For 9 crystals that contain titanium, the mean nearest-neighbour distance and Fermi velocity shown below come from calculations with SCAN, run in GPAW. The column for mean atomic mass is the exception here: it is read off the formula, not computed.

```
crystal            mean nearest-neighbour distance (Å)  mean atomic mass (u)  mean Fermi velocity (×10⁵ m/s)
Ti2CuAg (P4mm)                                   2.670                 66.79                             3.8
TiH2 (fluorite)                                  1.904                 16.63                             2.0
Ti2CuAu (P4mm)                                   2.667                 89.06                             4.0
TiAlAgIr (F-43m)                                 2.688                 93.73                             3.2
TiRh (CsCl type)                                 2.673                 75.39                             3.6
TiN (rock salt)                                  2.117                 30.94                             7.4
TiN (zinc blende)                                1.981                 30.94                             5.7
Ti2CuPt (P4mm)                                   2.608                 88.59                             3.6
TiRh (P4/mmm)                                    2.683                 75.39                             3.7
```

TiN (rock salt) tops the list for Fermi velocity with 7.4 ×10⁵ m/s, while TiH2 comes last with 2.0 ×10⁵ m/s. No clear pattern links mean nearest-neighbour distance and Fermi velocity among these crystals.